For 10 crystals that contain tellurium, the minimum direct gap, Young's modulus and effective hole mass were calculated with LDA. The program used was GPAW. The table below shows the results.

```
crystal      structure  minimum direct gap (eV)  Young's modulus (GPa)  hole mass (mₑ)
Y2Ni2SiTe          R3m                     0.73                    138             0.4
CuBTe2           I-42d                     1.08                    124             0.2
BeTe       zinc blende                     3.59                    105             0.3
MoTeSe           P-6m2                     0.74                     95             0.7
PbTe         rock salt                     0.53                     75             0.1
Zn3Te2Se          P3m1                     0.59                     72             0.2
BeCd2Te2S        I-4m2                     0.94                     61             0.2
Mg3TeS2           P3m1                     1.24                     43             0.4
MgCd2Te2S        I-4m2                     1.07                     40             0.3
Na2Mg3Te4        P-43m                     2.11                     23             0.5
```

There is no clear trend linking the Young's modulus to the minimum direct gap in this set of crystals. The highest Young's modulus in the table belongs to Y2Ni2SiTe (138 GPa), and the lowest to Na2Mg3Te4 (23 GPa). If we take the 3 crystals that contain magnesium, their average Young's modulus is 35 GPa. The remaining crystals average 96 GPa.